## Band gaps computed for crystals that contain phosphorus

The table lists band gaps for 9 crystals that contain phosphorus, calculated with PBEsol+D3(BJ) in GPAW. All geometries come from a prior relaxation with PBE. Mean atomic mass needs no calculation. The formula fixes it.

```
crystal       structure  mean atomic mass (u)  band gap (eV)
Ga2In2Sb3P          R3m                 95.67          0.000
Ga4Sb2AsP            Pm                 78.54          0.000
InAuP2            P-4m2                 93.43          0.000
Al2Ga4AsP2N3         C2                 42.65          0.212
Al2In3As4P           Cm                 72.91          0.376
K5Ca2P3          I4/mmm                 36.86          0.437
Ga2InP3          P6_3mc                 57.86          0.763
GaInP2           Pmc2_1                 61.62          0.775
AlP            wurtzite                 28.98          1.838
```

Crystals with a higher mean atomic mass mostly have a smaller band gap. Counterexample: GaInP2, mean atomic mass 61.62 u, band gap 0.775 eV, against Al2Ga4AsP2N3, mean atomic mass 42.65 u, band gap 0.212 eV. The mean atomic mass is higher for GaInP2, the band gap larger.